Below are the bulk modulus, band gap and mean nearest-neighbour distance of 15 crystals that contain bromine. The values are results of optB88-vdW calculations carried out with CP2K 2026.2. Values of the mean atomic mass follow from the composition and were not obtained from the calculations.

```
crystal   structure  bulk modulus (GPa)  band gap (eV)  mean nearest-neighbour distance (Å)  mean atomic mass (u)
InSnPBr         R3m               29.26           0.00                                2.892                    86
Pt2BrN        P-4m2              114.36           0.00                                2.204                   121
Ca2AsBr       P-6m2               33.13           1.02                                2.934                    59
Ge3I4Br2      P-3m1               18.34           1.02                                3.011                    98
AuBr       P4_2/ncm               20.66           1.26                                2.534                   138
Ge3I5Br        P3m1               17.67           1.59                                3.035                   104
CsGeI2Br       Pmmm               20.19           1.69                                3.148                   108
SnIBr          P3m1               15.78           1.95                                3.127                   109
CdIBr          P3m1               19.65           1.98                                2.914                   106
GeIBr          P3m1               19.13           2.18                                2.937                    93
BiSbBr6          R3               12.73           2.34                                2.882                   101
BaIBr          P3m1               13.31           3.77                                3.315                   115
Rb4I3Br       Pm-3m               12.82           3.84                                3.622                   100
SrIBr          P3m1               14.44           3.91                                3.150                    98
Rb4IBr3       Pm-3m               14.23           3.98                                3.511                    89
```

Pt2BrN has the highest bulk modulus (114.36 GPa) and BiSbBr6 the lowest (12.73 GPa). Crystals with a larger band gap mostly have a lower bulk modulus. This does not hold for CsGeI2Br and Ge3I4Br2: CsGeI2Br has the larger band gap of the two, 1.69 eV compared with 1.02 eV, while its bulk modulus of 20.19 GPa is higher than the 18.34 GPa of Ge3I4Br2. Of the crystals in the table, 10 contain iodine. Their mean bulk modulus is 16.56 GPa, while that of the others is 42.03 GPa.